Distance to the site's neighbours and change in volume per atom across gallium-doped crystals

Tabulated are calculated distance to the site's neighbours and change in volume per atom (MACE-MPA-0, MACE 0.3.16) for 10 gallium-doped crystals.

| crystal | crystal structure | defect | mean distance to neighbours (Å) | change in volume (%) |
|---|---|---|---|---|
| TiSi2O6 | C2 | Ga-doped, cell of 36 atoms | 1.83 | -2.97 |
| CaHg | Cmmm | Ga-doped, +1% biaxial strain in the (110) plane, cell of 32 atoms | 3.24 | -0.34 |
| Si3Ge3N8 | R-3m | Ga-doped, cell of 28 atoms | 2.01 | -0.23 |
| Ge3Sn | C2/m | Ga-doped, cell of 32 atoms | 2.55 | 0.04 |
| Al4CuPt | I422 | Ga-doped, cell of 24 atoms | 3.00 | 0.05 |
| Al3Ag | P4/mmm | Ga-doped, −1% biaxial strain in the (001) plane, cell of 32 atoms | 2.88 | 0.19 |
| Al2NiRu | Heusler | Ga-doped, cell of 32 atoms | 2.56 | 0.22 |
| AlInAs2 | Ima2 | Ga-doped, cell of 32 atoms | 2.52 | 0.24 |
| Ti3Co3Si2Ge | P-6 | Ga-doped, cell of 27 atoms | 2.55 | 0.63 |
| NaAlSi | P4/nmm | Ga-doped, cell of 24 atoms | 2.67 | 0.66 |

Among these crystals, Ga-doped NaAlSi shows the largest change in volume per atom and Ga-doped TiSi2O6 the smallest, with 0.66 % and -2.97 %. Here the distance to the site's neighbours does not follow the change in volume per atom in any evident way.